Listed below are 6 crystals of space group Pm-3m that contain oxygen with their static permittivity, refractive index and formation energy. The values were calculated in VASP 6.6.1 at the PBE level. The mean atomic mass in the table was not a result of the calculations but followed from the formula.

```
crystal  static relative permittivity  mean atomic mass (u)  long-wavelength refractive index  formation energy (eV/atom)
CeHf3O8                            46                  67.0                              2.44                     -3.4317
Ce3HfO8                            43                  60.6                              2.72                     -3.4312
Mg3ZnO4                            14                  25.3                              1.93                     -2.3744
MgZn3O4                            23                  35.6                              2.22                     -1.6530
Li8S3O                             12                  14.0                              1.95                     -1.4041
K8SeO3                             12                  36.6                              1.82                     -0.9817
```

Where the static permittivity was higher, the formation energy was usually lower. One counterexample was MgZn3O4, whose static permittivity of 23 was higher than that of Mg3ZnO4, at 14. Its formation energy, -1.6530 eV/atom, was nevertheless higher than the -2.3744 eV/atom found for Mg3ZnO4. The calculated formation energy was highest for K8SeO3 (-0.9817 eV/atom) and lowest for CeHf3O8 (-3.4317 eV/atom).